### Crystals that contain molybdenum: formation energy, volume per atom and density

The table lists formation energy, volume per atom and density for 7 crystals that contain molybdenum, calculated with PBE in VASP. The atomic mass column is taken from the chemical formula alone. With PBE, volumes usually come out slightly too large, which makes densities slightly too low.

```
crystal    structure  formation energy (eV/atom)  volume per atom (Å³)  density (g/cm³)  mean atomic mass (u)
NbWMo2          Cmmm                      -0.049                  16.4           11.882                   117
Mo6SnAs         Pm-3                       0.039                  16.0            9.965                    96
Co2ReMoP2     Pmn2_1                      -0.496                  12.0           10.622                    77
TiMoGe           R3m                       0.055                  17.8            6.732                    72
TiNbAlMo       F-43m                      -0.238                  16.5            6.647                    66
VNiMo2Si2       Pmma                      -0.355                  13.5            7.327                    60
MoN           I4/mmm                      -0.177                  12.1            7.542                    55
```

Formation energy ranges from -0.496 eV/atom for Co2ReMoP2 to 0.055 eV/atom for TiMoGe. Where the formation energy is higher, the volume per atom is usually larger too. An exception: Mo6SnAs has a higher formation energy than TiNbAlMo (0.039 eV/atom against -0.238 eV/atom), while its volume per atom is smaller (16.0 Å³ against 16.5 Å³).